## Mean nearest-neighbour distance, net spin moment per atom and formation energy across crystals of space group P-4m2 that contain palladium

The table below lists the mean nearest-neighbour distance, net spin moment per atom and formation energy of 9 crystals of space group P-4m2 that contain palladium, all calculated with PBEsol in VASP.

| crystal | mean nearest-neighbour distance (Å) | net moment per atom (μB) | formation energy (eV/atom) |
|---|---|---|---|
| Mn2FeNi4Pd | 2.5100 | 1.484 | 0.0091 |
| Fe2Co3Pd3 | 2.5455 | 1.475 | 0.0168 |
| Mn2AgPdAs2 | 2.5596 | 1.337 | -0.0084 |
| Fe3Co2Pd7 | 2.6267 | 1.267 | -0.0319 |
| FeCo2Ni4Pd | 2.4631 | 1.105 | 0.0059 |
| FeCoNi3Pd3 | 2.5516 | 0.998 | 0.0160 |
| MnCoPd3Pt3 | 2.7002 | 0.915 | -0.1214 |
| CoNi3PdPt3 | 2.5548 | 0.663 | -0.0486 |
| Co3Pd3PtW | 2.5797 | 0.396 | 0.0029 |

Taken across the table, the crystals with the larger mean nearest-neighbour distance mostly show the lower formation energy. It does not hold for Fe2Co3Pd3 against FeCo2Ni4Pd: mean nearest-neighbour distance 2.5455 Å against 2.4631 Å, but formation energy 0.0168 eV/atom against 0.0059 eV/atom, so the formation energy of Fe2Co3Pd3 is higher. Likewise for Co3Pd3PtW and CoNi3PdPt3, where Co3Pd3PtW has the larger mean nearest-neighbour distance of the two at 2.5797 Å (against 2.5548 Å for CoNi3PdPt3) but a formation energy of 0.0029 eV/atom, which is higher than the -0.0486 eV/atom found for CoNi3PdPt3. Mean nearest-neighbour distance runs from 2.4631 Å for FeCo2Ni4Pd up to 2.7002 Å for MnCoPd3Pt3.